**Formation energy, Debye temperature and lattice parameter a in crystals of space group Pmmm that contain aluminium, calculated values**

PET-MAD-S 1.6 calculations in UPET 0.3.1 supply the formation energy, Debye temperature and lattice parameter a for the 9 crystals of space group Pmmm that contain aluminium of this table.

```
crystal,formation energy (eV/atom),elastic Debye temperature (K),a (Å)
AlInBi2,0.16,174.9,3.3763
AlCuAgPt,-0.38,301.2,3.6794
Li2Al3Ag3,-0.15,302.1,4.3446
Ta3Al5,-0.28,413.5,3.8017
Ti2AlCu,-0.25,451.0,2.8330
Ti2AlGa,-0.51,483.2,2.8077
ZrAlB4,-0.49,744.7,3.1102
Sc2AlInN4,-1.37,774.3,3.1126
Sc3AlN4,-1.96,942.3,3.0887
```

Crystals with a higher formation energy tend to have a lower Debye temperature, though not in every case. Ti2AlCu runs against this: its formation energy is higher than that of AlCuAgPt (-0.25 eV/atom against -0.38 eV/atom), yet its Debye temperature is higher (451.0 K against 301.2 K).